**Density and lattice parameter a of crystals of space group I4/mmm that contain carbon**

Below are density and lattice parameter a for 8 crystals of space group I4/mmm that contain carbon. The values come from AM05 calculations run in VASP 6.6.1. Mean atomic masses come from the formulas, not from the calculations.

| crystal | mean atomic mass (u) | density (g/cm³) | a (Å) |
|---|---|---|---|
| CaC2 | 21.37 | 2.3 | 3.85 |
| SrC2 | 37.21 | 3.3 | 4.08 |
| Sc2AlC2 | 28.18 | 3.5 | 3.28 |
| Sc2BC2 | 24.95 | 3.6 | 3.30 |
| BaC2 | 53.78 | 3.9 | 4.34 |
| Sc2GaC2 | 36.73 | 4.5 | 3.31 |
| YNi2B2C | 39.99 | 6.3 | 3.50 |
| Hf4CN3 | 96.00 | 13.9 | 4.51 |

As a rule, where the lattice parameter a is larger, the mean atomic mass is higher too. The tendency does not always hold. For CaC2, the lattice parameter a is larger than for Sc2AlC2 (3.85 Å against 3.28 Å), and still its mean atomic mass is lower (21.37 u against 28.18 u). Of all entries, Hf4CN3 shows the largest lattice parameter a (4.51 Å) and Sc2AlC2 the smallest (3.28 Å). CaC2 3.85 Å, SrC2 4.08 Å, BaC2 4.34 Å. Down the group, the lattice parameter a rises at each step.